Results for crystals of space group Cm that contain oxygen: band gap and mean nearest-neighbour distance

Using the unnamed code with r2SCAN, we computed the band gap and mean nearest-neighbour distance of 14 crystals of space group Cm that contain oxygen. The table gives the values. Unlike the other columns, the mean atomic mass followed directly from the formula.

| crystal | band gap (eV) | mean atomic mass (u) | mean nearest-neighbour distance (Å) |
|---|---|---|---|
| Zn5FeO6 | 0.00 | 39.9 | 1.9630 |
| NbV3O8 | 0.00 | 31.1 | 1.8452 |
| MgCd4O5 | 0.55 | 55.4 | 2.1031 |
| Zn3CdHg2O6 | 0.69 | 67.1 | 2.0528 |
| MgZn3O4 | 1.82 | 35.6 | 1.9664 |
| ZrSn3O8 | 2.70 | 47.9 | 1.9905 |
| ScInO3 | 3.07 | 41.6 | 2.0606 |
| ZrTi3O8 | 3.25 | 30.2 | 1.8733 |
| HfSnO4 | 3.32 | 60.2 | 1.9886 |
| ScGaO3 | 3.48 | 32.5 | 1.9404 |
| ScAlO3 | 3.58 | 24.0 | 1.8860 |
| Al2SiSnO7 | 3.81 | 28.4 | 1.7273 |
| AlGaO3 | 3.98 | 28.9 | 1.8206 |
| Sc2TiSiO7 | 4.58 | 25.3 | 1.7738 |

Crystals with a larger mean nearest-neighbour distance mostly had a higher mean atomic mass as well, though not in every case. ScInO3 and HfSnO4 went against the tendency. The mean nearest-neighbour distance was larger for ScInO3 (2.0606 Å) than for HfSnO4 (1.9886 Å), while the mean atomic mass of ScInO3 (41.6 u) was lower than that of HfSnO4 (60.2 u). A similar mean nearest-neighbour distance did not mean a similar mean atomic mass: Zn3CdHg2O6 had 2.0528 Å and 67.1 u, ScInO3 had 2.0606 Å and 41.6 u. The largest mean nearest-neighbour distance in the table was found for MgCd4O5, at 2.1031 Å. The smallest mean nearest-neighbour distance was that of Al2SiSnO7, at 1.7273 Å. In the series ScAlO3 1.8860 Å, ScGaO3 1.9404 Å, ScInO3 2.0606 Å, where one element moved down its group, the mean nearest-neighbour distance increased at every step.